How sheets that contain tellurium differ in band gap, ionisation energy and electron affinity

None of the values below were measured. The band gap, ionisation energy and electron affinity of these 6 sheets that contain tellurium were calculated with PBEsol+D3 in GPAW 26.7.0. Structural relaxation was done beforehand, with PBE+D3(BJ).

| crystal | form | band gap (eV) | ionisation energy (eV) | electron affinity (eV) |
|---|---|---|---|---|
| Bi2TeSe2 | single layer | 1.1 | 5.9 | 4.83 |
| BiSbTeSe2 | parallel, Se over Sb | 0.6 | 5.4 | 4.76 |
| As2Te3 | 2 layers | 0.5 | 4.7 | 4.25 |
| Bi2Sb4Te9 | 2 layers | 0.5 | 4.7 | 4.19 |
| Sb2Te2Se | single layer | 0.7 | 4.8 | 4.11 |
| InTe | 2 layers | 0.9 | 4.9 | 3.92 |

Split the table in two. The 3 crystals that contain antimony average 0.6 eV in band gap, the remainder 0.8 eV. By and large, the larger the band gap, the higher the ionisation energy. The tendency has exceptions, among them Sb2Te2Se and BiSbTeSe2. Although the band gap of Sb2Te2Se is larger, at 0.7 eV against 0.6 eV, its ionisation energy is lower: 4.8 eV against 5.4 eV.